### Computed formation energy and net spin moment per atom for crystals of space group C2/m

The formation energy and net spin moment per atom given here for 14 crystals of space group C2/m are results of PBE calculations run in Quantum ESPRESSO.

```
crystal     formation energy (eV/atom)  net moment per atom (μB)
Ti2NbVO8                        −2.758                     0.167
Ca2ZrRuO6                       −2.533                     0.200
NbV2FeO8                        −2.162                     0.447
PtMoPb2F12                      −2.094                     0.125
Li2TaMn3O8                      −2.072                     0.285
NbV2IrO8                        −2.046                     0.164
Li2NbMn3O8                      −2.022                     0.285
Na2CrInO4                       −1.724                     0.375
ZrRuPb2O6                       −1.719                     0.200
Na2RuO3                         −1.308                     0.333
Na2IrO3                         −1.183                     0.167
MnCdO2                          −1.158                     0.000
MgMnS2                          −0.973                     0.000
Ni3Pd2                           0.038                     0.564
```

Sorting by the formation energy gives no clear order in the net spin moment per atom.